**The elastic constant C13 and electronic permittivity of crystals of space group P3m1**

For 19 crystals of space group P3m1, we collect here the elastic constant C13 and electronic permittivity as calculated with PBEsol using VASP.

```
crystal     C13 (GPa)  electronic relative permittivity
YAl2InN4          108                             6.373
MgZnTe2            27                             7.213
Al2GaAsP2          42                             9.578
Be5CdSe6           35                             6.479
ScInO3            100                             5.181
MgBeSe2            36                             5.529
MgZnCdS3           45                             5.412
YGaInN3            97                             9.787
Al2GaAs2P          39                            10.290
Be3HgSe2S2         42                             6.778
ZnSiCS             59                             7.817
YAlO3              65                             4.090
Al2AsP             41                             8.957
Zn4SeS3            45                             6.352
Zn2BeSeS2          45                             6.178
Mg4SiGeO8          64                             3.007
ScAgS2             65                             8.905
Mg6TeSe3S2         34                             4.765
Zr2HfPb3O9         86                             5.992
```

Among these crystals, Al2GaAs2P has the highest electronic permittivity at 10.290, while Mg4SiGeO8 has the lowest at 3.007. No obvious connection between the electronic permittivity and the elastic constant C13 emerges from these values. The electronic permittivity of YAl2InN4, 6.373, is close to that of Zn4SeS3, 6.352. Their elastic constant C13 values, however, are clearly apart (108 GPa for YAl2InN4 and 45 GPa for Zn4SeS3). On average, the electronic permittivity comes to 9.885 for the 3 crystals that contain gallium and to 6.189 for the others.

It is worth keeping in mind that such calculations say nothing about whether every one of these crystals can be made. Some are known only on paper.